## Band gap and lattice parameter a across crystals of space group P4/mmm that contain fluorine

This table covers 9 crystals of space group P4/mmm that contain fluorine. Its columns give the band gap and lattice parameter a, computed with rev-vdW-DF2 using VASP. The mean atomic mass is not a calculated result. It follows directly from the formula.

```json
[
  {"crystal": "Li2MgCuF6", "mean atomic mass (u)": 21.57, "band gap (eV)": 0.00, "a (Å)": 3.92},
  {"crystal": "MnSiF6", "mean atomic mass (u)": 24.63, "band gap (eV)": 0.00, "a (Å)": 3.80},
  {"crystal": "NiSiF6", "mean atomic mass (u)": 25.10, "band gap (eV)": 0.00, "a (Å)": 3.65},
  {"crystal": "Li2MgCdF6", "mean atomic mass (u)": 26.46, "band gap (eV)": 2.31, "a (Å)": 4.18},
  {"crystal": "CdSiF6", "mean atomic mass (u)": 31.81, "band gap (eV)": 0.00, "a (Å)": 4.01},
  {"crystal": "Na2CdCl2F2", "mean atomic mass (u)": 38.18, "band gap (eV)": 2.95, "a (Å)": 4.35},
  {"crystal": "K2CdBr2F2", "mean atomic mass (u)": 55.49, "band gap (eV)": 2.78, "a (Å)": 4.57},
  {"crystal": "Rb2CdCl2F2", "mean atomic mass (u)": 56.03, "band gap (eV)": 3.21, "a (Å)": 4.59},
  {"crystal": "K2CdI2F2", "mean atomic mass (u)": 68.91, "band gap (eV)": 2.35, "a (Å)": 4.68}
]
```

Put the mean atomic mass next to the lattice parameter a. Where the mean atomic mass is higher, the lattice parameter a is mostly larger as well. Compare NiSiF6 with Li2MgCuF6. The mean atomic mass is 25.10 u for NiSiF6 and 21.57 u for Li2MgCuF6. The lattice parameter a is 3.65 Å for NiSiF6 and 3.92 Å for Li2MgCuF6. So here the trend breaks, since the lattice parameter a of NiSiF6 is smaller. Group the crystals. The 6 that contain cadmium have a mean lattice parameter a of 4.40 Å. The remaining ones have a mean of 3.79 Å. In the table, K2CdI2F2 has the largest lattice parameter a. That value is 4.68 Å. At the other end sits NiSiF6, with 3.65 Å.